# Crystals that contain zirconium and their maximum zone-centre phonon frequency without LO shift, effective electron mass and minimum optical phonon frequency

Each row is one of 11 crystals that contain zirconium. The columns give the maximum zone-centre phonon frequency without LO shift, effective electron mass and minimum optical phonon frequency. These were calculated in VASP with PBEsol.

| crystal | structure | max. phonon at Γ, no LO shift (cm⁻¹) | electron mass (mₑ) | min. optical phonon at Γ (cm⁻¹) |
|---|---|---|---|---|
| ZrTiGe2O6 | Fm-3m | 888 | 0.27 | -259 |
| ZrS2 | Pca2_1 | 377 | 0.82 | 86 |
| Sr2ZrHfO6 | Amm2 | 788 | 0.66 | 13 |
| ZrSe2 | Pca2_1 | 245 | 1.22 | 57 |
| BaZr2PbO6 | P4mm | 732 | 0.51 | -84 |
| KCaZrTaO6 | F-43m | 905 | 0.46 | -180 |
| CaZr2PbO6 | P4/mmm | 788 | 0.64 | -160 |
| Zr3HfS8 | P-43m | 381 | 0.36 | 23 |
| ZrSe2 | I-42d | 269 | 1.01 | 48 |
| ZrSi2SnO8 | I-4m2 | 991 | 0.43 | 129 |
| Mg2ZrTiO6 | P4/mmm | 896 | 0.27 | -303 |

The maximum zone-centre phonon frequency without LO shift and the effective electron mass tend to move in opposite directions. A higher maximum zone-centre phonon frequency without LO shift mostly goes with a smaller effective electron mass. The tendency does not hold for Sr2ZrHfO6 and Zr3HfS8. The maximum zone-centre phonon frequency without LO shift of Sr2ZrHfO6 is higher (788 cm⁻¹, against 381 cm⁻¹ for Zr3HfS8). Its effective electron mass is larger (0.66 mₑ, against 0.36 mₑ). A further exception is ZrSi2SnO8 compared with ZrTiGe2O6. The maximum zone-centre phonon frequency without LO shift of ZrSi2SnO8 is higher, 991 cm⁻¹ compared with 888 cm⁻¹. Yet its effective electron mass, 0.43 mₑ, is larger than the 0.27 mₑ of ZrTiGe2O6. Compare ZrS2 (maximum zone-centre phonon frequency without LO shift 377 cm⁻¹) with Zr3HfS8 (maximum zone-centre phonon frequency without LO shift 381 cm⁻¹). The maximum zone-centre phonon frequency without LO shift is nearly the same. The effective electron mass is not: 0.82 mₑ against 0.36 mₑ. If a phonon frequency in the table is negative, read it as imaginary. This means the structure is not stable in this form. The results say nothing about whether each crystal can be made. Some of them exist only on paper.